## Data set: quasiparticle mass enhancement, maximum instantaneous d-shell moment, maximum lasting d-shell moment and Sommerfeld coefficient of crystals of space group C2/m

We calculate the quasiparticle mass enhancement, maximum instantaneous d-shell moment, maximum lasting d-shell moment and Sommerfeld coefficient of 10 crystals of space group C2/m with PBEsol+DMFT, running w2dynamics 1.1.5 on the bands of Quantum ESPRESSO 7.5, and collect the results in this table. The calculations start from structures already relaxed with PBEsol. The DMFT results are for the paramagnetic state at 600 K.

```
crystal,mass enhancement,max. instantaneous moment of a d shell (μB),max. lasting moment of a d shell (μB),Sommerfeld coefficient γ (mJ/(K²·mol of atoms))
CoRu5Sn6,1.921,1.564,1.0,6.1
Fe3Ni,3.245,2.307,1.6,14.7
Nb2Se5,1.030,1.675,0.0,0.5
Nb2S5,1.032,1.646,0.1,0.1
CoCu5,2.658,1.610,1.1,4.4
CoNi5,2.523,1.754,1.3,23.3
Ti3Co4Ag,1.405,1.618,0.2,2.6
CoNi4,2.437,1.708,1.1,21.4
Nb2Co7,1.599,1.746,0.4,6.8
Hf2Nb4C3,1.055,1.687,0.1,0.9
```

Fe3Ni has the largest maximum lasting d-shell moment in the table, at 1.6 μB, and Nb2Se5 has the smallest, at 0.0 μB. In most cases, a crystal whose maximum lasting d-shell moment is larger also has a larger quasiparticle mass enhancement.

Compare CoNi5 with CoCu5: CoNi5 has a larger maximum lasting d-shell moment (1.3 μB against 1.1 μB), and still its quasiparticle mass enhancement is smaller (2.523 against 2.658). The 3 crystals that contain nickel have a mean maximum lasting d-shell moment of 1.3 μB. The others average 0.4 μB.